Crystals of space group P4/nmm, calculated minimum optical phonon frequency and maximum zone-centre phonon frequency without LO shift

MACE 0.3.16 calculations with MACE-MPA-0 gave the minimum optical phonon frequency and maximum zone-centre phonon frequency without LO shift of the 18 crystals of space group P4/nmm tabulated below. Mean atomic masses follow from the formulas, not from the calculations.

| crystal | min. optical phonon at Γ (cm⁻¹) | mean atomic mass (u) | max. phonon at Γ, no LO shift (cm⁻¹) |
|---|---|---|---|
| WPO5 | -59.5 | 42.1 | 1042.5 |
| YAlN2 | -320.8 | 36.0 | 797.0 |
| HfTiC2 | 125.8 | 62.6 | 647.9 |
| VPdSi | 110.8 | 61.8 | 402.9 |
| TaMoN | 63.8 | 97.0 | 380.3 |
| ZrCoP2 | 93.4 | 53.0 | 360.4 |
| NbPtSiP | -89.5 | 86.8 | 303.2 |
| LuTiSi | 81.9 | 83.6 | 296.4 |
| ZrCoGe2 | 85.8 | 73.9 | 294.1 |
| MnWAs | 44.1 | 104.6 | 294.0 |
| TiPtSiP | -80.9 | 75.5 | 284.6 |
| ZrPtSiP | -71.4 | 86.3 | 266.3 |
| HfPtSiP | -85.6 | 108.2 | 246.1 |
| EuPdRuAs2 | 55.4 | 101.9 | 223.4 |
| TaNb | 31.3 | 136.9 | 204.6 |
| PtRu | 84.8 | 148.1 | 189.5 |
| CaGa2CdPd | 43.1 | 79.7 | 183.2 |
| LaAgBiSb | 40.8 | 144.4 | 122.6 |

No clear link between minimum optical phonon frequency and maximum zone-centre phonon frequency without LO shift appears here. The minimum optical phonon frequency ranges from -320.8 cm⁻¹ for YAlN2 to 125.8 cm⁻¹ for HfTiC2. The table gives imaginary phonon frequencies as negative numbers. Any such value means the structure is not stable in this form.